The table lists the gap between filled and empty levels and maximum atomic spin moment of 6 point defects in crystals that contain selenium. We calculate all values with HISS in the unnamed plane-wave code. We relax all crystal structures with HSE06 before these calculations.

```
crystal      crystal structure                                    defect  gap between filled and empty levels (eV)  max. spin moment of an atom (μB)
BaSc2Se4O12                P-1                Fe-doped, cell of 38 atoms                                      3.50                              3.10
Ga2SeS2                 I4_1md              Ga vacancy, cell of 39 atoms                                      2.18                              0.36
MgSe               zinc blende  far pair of Mn dopants, cell of 54 atoms                                      3.78                              4.60
Ga2TeSe2                I4_1md                Sb-doped, cell of 30 atoms                                      1.57                              0.39
Mg2GaCuSe4               I-42m                Cl-doped, cell of 40 atoms                                      0.99                              0.28
ScSiSe3                      –         Tl-doped, sheet, cell of 40 atoms                                      1.34                              0.18
```

Of all entries, MgSe (far pair of Mn dopants) shows the largest gap between filled and empty levels, at 3.78 eV, while Cl-doped Mg2GaCuSe4 shows the smallest gap between filled and empty levels, at 0.99 eV. A larger maximum atomic spin moment mostly goes with a larger gap between filled and empty levels in this set. One exception is Sb-doped Ga2TeSe2: its maximum atomic spin moment is larger than that of the Ga vacancy in Ga2SeS2 (0.39 μB against 0.36 μB), yet its gap between filled and empty levels is smaller (1.57 eV against 2.18 eV). For the 3 entries that contain gallium, the average gap between filled and empty levels comes to 1.58 eV, while the remaining entries average 2.87 eV.